# Calculated work function, mean nearest-neighbour distance and surface energy for films that contain carbon

Here are 10 films that contain carbon with their work function, mean nearest-neighbour distance and surface energy. These values come from PBEsol calculations run in Quantum ESPRESSO 7.5.

| crystal | crystal structure | film | work function (eV) | mean nearest-neighbour distance (Å) | surface energy (J/m²) |
|---|---|---|---|---|---|
| SiGe2C(010) | Cm | 7.9 Å | 4.8 | 2.047 | 1.066 |
| GeC(001) | rock salt | 10.9 Å | 4.6 | 2.135 | 0.841 |
| HfC(001) | rock salt | 13.9 Å | 4.2 | 2.261 | 1.946 |
| HfTiNbC3(110) | I4mm | 8.9 Å | 3.9 | 2.145 | 1.712 |
| Sc3CoC4(100) | Immm | 5.1 Å | 3.9 | 1.815 | 2.517 |
| ScNbC2(11-20) | R-3m | 4.8 Å | 3.8 | 2.158 | 3.419 |
| NbC(001) | rock salt | 11.1 Å | 3.8 | 2.170 | 1.709 |
| ZrHfMo2C4(010) | C2/m | 7.9 Å | 3.7 | 2.101 | 3.131 |
| HfTaNbC3(010) | Imm2 | 6.7 Å | 3.4 | 2.177 | 1.769 |
| ZrHfC2(11-20) | R-3m | 6.6 Å | 3.2 | 2.164 | 3.599 |

Looking down the columns, crystals with a larger work function usually show a lower surface energy. For HfC(001) and NbC(001), the work function is 4.2 eV and 3.8 eV, and the surface energy is 1.946 J/m² and 1.709 J/m². Here the crystal with the larger work function has the higher surface energy, against the tendency.